Point defects in crystals that contain gallium: change in volume per atom and distance to the site's neighbours

Calculated quantities: change in volume per atom and distance to the site's neighbours. Set: 13 point defects in crystals that contain gallium. Method: PBE. Program: VASP 6.6.1.

```
crystal      crystal structure                      defect  change in volume (%)  mean distance to neighbours (Å)
GaIn3N4                     Pm                    16.7% Pb                 2.936                             2.27
AlGa3O6                     R3  In-doped, cell of 40 atoms                 3.079                             2.15
GaSb                  wurtzite                      25% Te                 3.342                             2.75
V6GaSi                    Pm-3  Ge-doped, cell of 32 atoms                 0.542                             2.68
InGaZnO4                   R3m  Mg-doped, cell of 28 atoms                -0.185                             2.01
AlGa2PN2                    Cm  Cd-doped, cell of 24 atoms                 1.775                             2.33
Sc2AlGaO6                   R3  Sn-doped, cell of 40 atoms                 2.314                             2.22
Al2Ga2InSb5                R3m                      20% Ge                -3.976                             2.58
AlGaO3                     R3c  Ge-doped, cell of 40 atoms                 1.117                             2.08
GaIn5P6                   P3m1                      20% Sn                 2.158                             2.58
GaInAsP                   Pmm2                      25% Sn                 2.010                             2.65
Al2GaN3                   Pmmm  Pb-doped, cell of 48 atoms                 4.164                             2.29
Ga3SbAs2                  P3m1                    5.56% Sn                 2.058                             2.76
```

Of all entries, Ga3SbAs2 with 5.56% Sn has the largest distance to the site's neighbours, 2.76 Å, and Mg-doped InGaZnO4 the smallest, 2.01 Å. In this set of crystals, change in volume per atom shows no clear dependence on distance to the site's neighbours. Splitting the table into the 4 crystals that contain oxygen and the remainder gives mean distances to the site's neighbours of 2.12 Å and 2.54 Å, respectively.